We calculated the maximum gap near the Fermi level and substitution energy of 9 silicon-doped crystals with LDA, using CP2K. The results are summarized in the table.

```
crystal    crystal structure                             defect  max. gap near the Fermi level (eV)  substitution energy (eV)
Cu2HgGeS4             Pmn2_1         Si-doped, cell of 32 atoms                               0.250                    −0.866
Bi2Te3                  R-3m         Si-doped, cell of 35 atoms                               0.265                     2.522
V3Bi3N8                   Pm         Si-doped, cell of 28 atoms                               0.437                    −2.274
Al2SbAs                 C222         Si-doped, cell of 24 atoms                               0.656                     1.653
GaInN2                  P3m1         Si-doped, cell of 36 atoms                               0.766                    −2.593
InGaZnO4                 R3m         Si-doped, cell of 28 atoms                               1.296                    −1.171
AlBN2                      –  Si-doped, sheet, cell of 32 atoms                               2.450                     1.840
GeC7                   P-43m         Si-doped, cell of 64 atoms                               2.578                    −1.990
Al2CdS4                  I-4         Si-doped, cell of 35 atoms                               2.659                     3.058
```

Across these entries, the maximum gap near the Fermi level and the substitution energy vary without an evident pattern between them. The mean maximum gap near the Fermi level is 1.922 eV among the 3 crystals that contain aluminium and 0.932 eV among those that do not. At 2.659 eV, the maximum gap near the Fermi level of Si-doped Al2CdS4 is the largest in the set. At the other end is Si-doped Cu2HgGeS4, with 0.250 eV. The defects are neutral, and their energies are for atoms exchanged with the pure elements.